Below are 10 films that contain lanthanum. Their surface energy, mean nearest-neighbour distance and work function come from calculations with r2SCAN in the unnamed plane-wave code.

```
crystal         crystal structure   film  surface energy (J/m²)  mean nearest-neighbour distance (Å)  work function (eV)
LaIrGe3(100)                 I4mm  4.5 Å                    1.1                               2.6071               4.256
LaPt2Si2(110)              P4/nmm  8.5 Å                    1.3                               2.5628               3.977
LaCu2Si2(100)              I4/mmm  6.2 Å                    1.6                               2.5225               3.865
LaBiTe2O(110)              P4/nmm  6.4 Å                    0.6                               2.6840               3.522
La3Pb7(100)                  Cmmm  9.5 Å                    0.7                               3.2663               3.494
LaBC(100)                    I4mm  6.0 Å                    1.3                               1.7737               3.385
LaCo2Ge(11-20)               R-3m  6.1 Å                    1.4                               2.3908               3.381
Ac3La(111)             Cu3Au type  9.4 Å                    0.6                               3.8697               2.958
LaY(11-20)                    R3m  7.4 Å                    0.9                               3.4928               2.806
LaInCu2(110)              Heusler  4.8 Å                    1.0                               2.6965               2.671
```

There is a trend in the table. Crystals with a larger mean nearest-neighbour distance tend to have a lower surface energy. Compare LaY(11-20) with LaBiTe2O(110). The mean nearest-neighbour distance is larger for LaY(11-20) (3.4928 Å) than for LaBiTe2O(110) (2.6840 Å). But the surface energy of LaY(11-20) (0.9 J/m²) is higher than that of LaBiTe2O(110) (0.6 J/m²). Ac3La(111) has the largest mean nearest-neighbour distance in the table, at 3.8697 Å. LaBC(100) has the smallest mean nearest-neighbour distance, at 1.7737 Å.